This table shows the mean nearest-neighbour distance, ionisation energy, band gap and surface energy of 11 films with (001) faces that contain nitrogen. None of the values is measured: all were calculated in VASP 6.6.1 with PBEsol.

| crystal | crystal structure | film | mean nearest-neighbour distance (Å) | ionisation energy (eV) | band gap (eV) | surface energy (J/m²) |
|---|---|---|---|---|---|---|
| CsCNO(001) | Pnma | 11.2 Å | 1.662 | 5.706 | 4.46 | 0.1 |
| AlN(001) | rock salt | 12.2 Å | 2.014 | 4.824 | 3.43 | 1.6 |
| SiN2(001) | Pa-3 | 8.9 Å | 1.593 | 5.872 | 3.30 | 2.5 |
| TaNO(001) | P2_1/c | 5.1 Å | 1.938 | 6.930 | 1.92 | 1.7 |
| ScGaN2(001) | Fd-3m | 6.5 Å | 2.132 | 4.253 | 1.41 | 1.1 |
| ScAlN2(001) | I4_1/amd | 8.4 Å | 2.046 | 3.842 | 1.23 | 1.6 |
| Sc2GaN3(001) | I4/mmm | 6.6 Å | 2.099 | 3.448 | 0.87 | 1.1 |
| Sc2AlN3(001) | Immm | 18.3 Å | 2.095 | 3.357 | 0.56 | 2.8 |
| GaN(001) | rock salt | 8.4 Å | 2.087 | 4.725 | 0.31 | 1.1 |
| Sc2InN3(001) | Immm | 14.4 Å | 2.175 | 3.717 | 0.29 | 2.8 |
| ScInN2(001) | I4_1/amd | 9.1 Å | 2.211 | 3.881 | 0.23 | 1.1 |

- The band gap ranges from 0.23 eV for ScInN2(001) to 4.46 eV for CsCNO(001).
- Crystals with a larger mean nearest-neighbour distance tend to have a smaller band gap.
- An exception is ScGaN2(001). Its mean nearest-neighbour distance (2.132 Å) is larger than that of GaN(001) (2.087 Å), while its band gap (1.41 eV) is larger than that of GaN(001) (0.31 eV).